### Band gaps for a set of crystals that contain caesium

Here are the band gaps I calculated for 12 crystals that contain caesium, using PBEsol as implemented in FLEUR. For the structures, I took the ones previously relaxed with PBE. The column with the mean atomic mass needs no calculation, as it is fixed by the formula.

| crystal | mean atomic mass (u) | band gap (eV) |
|---|---|---|
| CsNaCd8Bi6 (Pmmm) | 144 | 0.00 |
| Cs2AlCuI6 (Fm-3m) | 112 | 0.00 |
| CsHg4As3 (P4/mmm) | 145 | 0.00 |
| Cs2SnPbBr3Cl3 (Pm) | 94 | 1.33 |
| CsCdI2Cl (Pmmm) | 107 | 1.58 |
| Cs6I4O (R-3c) | 120 | 1.86 |
| CsMnF3 (cubic perovskite) | 49 | 1.90 |
| Cs2LaLuS4 (C2/m) | 88 | 2.14 |
| CsSnPbBr5 (Fmmm) | 107 | 2.49 |
| CsCdF3 (cubic perovskite) | 60 | 3.10 |
| Cs2NaLaCl6 (Fm-3m) | 64 | 4.65 |
| Cs2RbBiF6 (Fm-3m) | 67 | 4.69 |

The mean atomic mass and the band gap broadly run against each other here, so that a higher mean atomic mass usually comes with a smaller band gap. Not every pair fits, though. Cs2RbBiF6 has a mean atomic mass of 67 u and CsMnF3 one of 49 u, so Cs2RbBiF6 is the one with the higher mean atomic mass, and still its band gap of 4.69 eV is larger than the 1.90 eV of CsMnF3. If you separate out the 3 crystals that contain fluorine, their mean band gap is 3.23 eV, against 1.56 eV for the remaining ones. Keep in mind that these calculations say nothing about whether every one of these crystals can be made, and some are known only on paper.